### Band gaps in crystals that contain germanium

This table reports calculated band gaps for 12 crystals that contain germanium. The calculations used B3LYP in VASP. Geometries were taken from a prior relaxation with PBE. The mean atomic mass requires no calculation, since it is fixed by the chemical formula.

| crystal | band gap (eV) | mean atomic mass (u) |
|---|---|---|
| RuGe (P6_3/mmc) | 0.0 | 86.85 |
| MgGeSn2O6 (R3) | 3.4 | 43.03 |
| ZnGeN2 (P3m1) | 0.7 | 41.51 |
| SiGeO4 (P2_12_12) | 5.0 | 27.45 |
| Mg2GeSnO6 (R3) | 4.2 | 33.59 |
| Sc2GeTe4 (Cmme) | 1.1 | 96.13 |
| Si2GeO6 (C222) | 6.6 | 24.98 |
| Ge2TeSe (R-3m) | 1.1 | 87.96 |
| Si3Ge5 (P-43m) | 1.3 | 55.93 |
| ZrHfSiGeO8 (Pmmm) | 3.3 | 41.54 |
| Si3Ge (P-4m2) | 1.6 | 39.22 |
| ZrGe2O6 (C222) | 5.9 | 36.94 |

The smallest band gap in the table is that of RuGe (0.0 eV), and the largest band gap is that of Si2GeO6 (6.6 eV). Crystals with a higher mean atomic mass tend to have a smaller band gap. The tendency does not hold for Si3Ge5 relative to ZnGeN2: with 55.93 u against 41.51 u, Si3Ge5 has the higher mean atomic mass, but its band gap of 1.3 eV is larger than that of ZnGeN2, 0.7 eV. Likewise, MgGeSn2O6 has a higher mean atomic mass than Si3Ge (43.03 u and 39.22 u, respectively), while the band gap of MgGeSn2O6 (3.4 eV) is larger than that of Si3Ge (1.6 eV). Averaged over the 6 crystals that contain oxygen, the band gap is 4.7 eV. For the remaining crystals, the mean is 1.0 eV.